The table below lists volume per atom and density for 11 crystals of two elements. These are calculated values, obtained with PBEsol using the unnamed plane-wave code. The mean atomic mass is listed for reference. It is fixed by the formula rather than computed.

```
crystal     structure  volume per atom (Å³)  mean atomic mass (u)  density (g/cm³)
KHg2             Imma                 30.04                146.76              8.1
Ca2Ge    antifluorite                 30.01                 50.93              2.8
K2Se3          Cmc2_1                 29.17                 63.02              3.6
Ge4Sn            C2/m                 25.07                 81.85              5.4
Ge5Sn             R32                 19.71                 80.31              6.8
ZrTa4            I4/m                 18.50                163.00             14.6
Ge11C3             Cm                 17.53                 59.64              5.6
AgSi2          I4/mcm                 16.55                 54.68              5.5
SnO2             I4/m                 13.71                 50.24              6.1
SiC              C2/c                 10.21                 20.05              3.3
Co3B             Pnma                  9.02                 46.90              8.6
```

Crystals with a higher mean atomic mass tend to have a larger volume per atom as well, though this is a tendency rather than a strict rule. ZrTa4 goes against this. Its mean atomic mass is higher than that of Ca2Ge (163.00 u against 50.93 u), yet its volume per atom is smaller (18.50 Å³ against 30.01 Å³). The mean atomic mass is almost identical for Ca2Ge (50.93 u) and SnO2 (50.24 u), while the volume per atom is quite different: 30.01 Å³ against 13.71 Å³. The volume per atom is largest for KHg2, with 30.04 Å³, and smallest for Co3B, with 9.02 Å³.